## Calculated maximum zone-centre phonon frequency without LO shift and formation energy for crystals that contain sulfur

For this part of the report we calculated the maximum zone-centre phonon frequency without LO shift and formation energy of 7 crystals that contain sulfur using PBEsol+D3 in SIESTA, and the results are collected in the table.

```
crystal     structure  max. phonon at Γ, no LO shift (cm⁻¹)  formation energy (eV/atom)
LaAlS3           R-3c                                 403.7                      -1.790
Mg3Te2S         I-4m2                                 329.2                      -1.020
MgZn3Se2S2       P3m1                                 386.3                      -0.898
Zn4TeS3          P3m1                                 366.3                      -0.709
BiSbS3            R3m                                 279.7                      -0.446
Zn3Te2S         I-4m2                                 296.1                      -0.403
CdHgTeS           R3m                                 287.9                      -0.317
```

Most of the time, the crystals whose maximum zone-centre phonon frequency without LO shift is higher are the ones whose formation energy is lower. This does not hold for MgZn3Se2S2 and Mg3Te2S, though: the maximum zone-centre phonon frequency without LO shift of MgZn3Se2S2 is higher (386.3 cm⁻¹ compared with 329.2 cm⁻¹), yet its formation energy is higher than that of Mg3Te2S (-0.898 eV/atom compared with -1.020 eV/atom).